## Electron–phonon coupling constant, density and basal-plane Drude plasma energy of crystals that contain carbon

All values in the table are calculated results: the electron–phonon coupling constant, density and basal-plane Drude plasma energy of 9 crystals that contain carbon, obtained with PBEsol in the unnamed code.

| crystal | structure | electron–phonon coupling λ | density (g/cm³) | basal-plane Drude plasma energy (eV) |
|---|---|---|---|---|
| HfTi2C3 | P-3m1 | 0.21 | 8.03 | 3.512 |
| YNi2B2C | I4/mmm | 0.59 | 6.29 | 4.773 |
| TaNbVC2 | R3m | 0.37 | 9.89 | 4.632 |
| Ti3CN2 | I4/mmm | 0.48 | 5.36 | 6.755 |
| HfTiCN | R3m | 0.45 | 9.74 | 6.141 |
| TaNbCN | R3m | 0.76 | 11.49 | 7.988 |
| ZrHf2C3 | I4/mmm | 0.17 | 10.82 | 3.192 |
| Zr2TiC3 | P-3m1 | 0.19 | 6.25 | 3.244 |
| ZrTiCN | R3m | 0.47 | 6.26 | 5.986 |

Of all the crystals in the table, TaNbCN has the highest basal-plane Drude plasma energy (7.988 eV) and ZrHf2C3 the lowest (3.192 eV). When we compare the basal-plane Drude plasma energy with the electron–phonon coupling constant, we see that a higher basal-plane Drude plasma energy usually comes with a larger electron–phonon coupling constant. HfTiCN and YNi2B2C depart from this pattern. The basal-plane Drude plasma energy is higher for HfTiCN (6.141 eV) than for YNi2B2C (4.773 eV), yet the electron–phonon coupling constant of HfTiCN, at 0.45, is smaller than the 0.59 found for YNi2B2C.